For 13 point defects in crystals that contain strontium we computed the maximum gap near the Fermi level, distance to the site's neighbours and change in volume per atom with PBEsol in the unnamed code, and the results are collected in the table.

\begin{tabular}{lrrrrr}
\hline
crystal & crystal structure & defect & max. gap near the Fermi level (eV) & mean distance to neighbours (Å) & change in volume (\%) \\
\hline
SrWO4 & I4\_1/a & 25\% Lu & 3.803 & 2.347 & -6.54 \\
SrO2 & Cmcm & 6.25\% Ba & 2.579 & 2.619 & 1.25 \\
Sr3Si2Sb4 & C2/c & S-doped, cell of 36 atoms & 0.406 & 2.236 & -1.93 \\
SrTiO3 & I4/mcm & Y-doped, cell of 40 atoms & 2.275 & 2.666 & -0.85 \\
Sr3V2O8 & R-3m & Ta-doped, cell of 26 atoms & 3.694 & 1.837 & 3.11 \\
SrYCuSe3 & Cmcm & 25\% Pd & 0.892 & 2.556 & 0.10 \\
BaSrIClF2 & Pm & 12.5\% Te & 2.868 & 3.429 & 1.53 \\
Sr2Ti3O8 & C2/m & In-doped, cell of 26 atoms & 2.836 & 2.172 & 3.37 \\
SrCaAu4O8 & I-4 & 12.5\% Cl & 1.073 & 2.349 & 8.25 \\
SrLu2O4 & Cmcm & Ca-doped, cell of 28 atoms & 2.849 & 2.483 & -1.25 \\
SrCl2 & fluorite & Hg-doped, cell of 48 atoms & 3.121 & 2.952 & 0.06 \\
SrCu2SiS4 & I-42m & Ge-doped, cell of 32 atoms & 1.025 & 2.218 & 0.89 \\
BaSrHf2O6 & Imm2 & 4.17\% F & 3.931 & 2.205 & 0.49 \\
\hline
\end{tabular}

In the distance to the site's neighbours column the two ends are BaSrIClF2 with 12.5% Te and Ta-doped Sr3V2O8: BaSrIClF2 with 12.5% Te has the largest distance to the site's neighbours with 3.429 Å, and Ta-doped Sr3V2O8 the smallest distance to the site's neighbours with 1.837 Å. The distance to the site's neighbours does not follow the change in volume per atom in any clear way across these crystals.